### Comparison of crystals of space group R3 that contain oxygen by formation energy, density, mean nearest-neighbour distance and band gap

Below are the formation energy, density, mean nearest-neighbour distance and band gap of 10 crystals of space group R3 that contain oxygen, obtained from PBE calculations in VASP 6.6.1.

```
crystal     formation energy (eV/atom)  density (g/cm³)  mean nearest-neighbour distance (Å)  band gap (eV)
Ti2ZnCuO6                      −2.1533              5.0                                1.908            0.0
ZnHgSn2O6                      −1.2644              7.7                                2.098            0.6
HfTiInCuO6                     −2.3230              6.9                                1.997            1.1
MgZn2O3                        −1.8508              4.6                                1.994            1.4
ScBi3O6                        −1.7443              8.1                                2.209            2.4
LuScAlBiO6                     −2.7579              7.4                                2.041            2.7
LaAlBi2O6                      −2.1061              7.6                                2.090            2.8
KTa2HO6                        −2.2484              5.6                                1.879            3.8
YAl2GaO6                       −2.7726              5.0                                1.950            4.1
LuSc3O6                        −3.5556              5.5                                2.088            4.3
```

Crystals with a larger mean nearest-neighbour distance tend to have a higher density as well. One departure from this trend concerns MgZn2O3 and KTa2HO6. Although the mean nearest-neighbour distance of MgZn2O3 is larger (1.994 Å versus 1.879 Å), its density is lower (4.6 g/cm³ versus 5.6 g/cm³). Comparing LuSc3O6 with HfTiInCuO6 gives a further deviation, since LuSc3O6 combines the larger mean nearest-neighbour distance (2.088 Å, against 1.997 Å for HfTiInCuO6) with the lower density (5.5 g/cm³, against 6.9 g/cm³).